### A table of shear modulus, linear thermal expansion coefficient at 300 K and density for crystals of space group P3m1

For 13 crystals of space group P3m1, the shear modulus, linear thermal expansion coefficient at 300 K and density were calculated with PET-OMAD-S in UPET, and the table gathers the results.

```
crystal     shear modulus (GPa)  linear thermal expansion at 300 K (×10⁻⁶/K)  density (g/cm³)
AlB3P4                       85                                            1            2.842
Si5Ge                        49                                            2            2.889
ScAlN2                       66                                            3            3.386
AlB2N3                      194                                            3            3.400
Si2Ge                        48                                            3            3.429
MgZnSeS                      21                                            7            3.711
Ga2BP3                       57                                            4            3.942
CsRbPdC2                     14                                           20            4.284
Ga2InP3                      37                                            4            4.396
Ga3AsP2                      42                                            5            4.574
MgZn2TeSe2                   19                                            7            4.768
AlIn2As3                     27                                            6            5.048
ZnBeCdTe3                    20                                            7            5.633
```

As a rule, though not without exceptions, the linear thermal expansion coefficient at 300 K is smaller where the shear modulus is higher. One pair that goes against it is ScAlN2 and Si5Ge. Although ScAlN2 has the higher shear modulus, 66 GPa compared with 49 GPa, its linear thermal expansion coefficient at 300 K of 3 ×10⁻⁶/K is larger than the 2 ×10⁻⁶/K of Si5Ge. Of all the crystals listed, CsRbPdC2 has the largest linear thermal expansion coefficient at 300 K (20 ×10⁻⁶/K) and AlB3P4 the smallest linear thermal expansion coefficient at 300 K (1 ×10⁻⁶/K).

Not all of these crystals are known to be makeable. Calculations like these cannot settle that, and some of the crystals exist only on paper.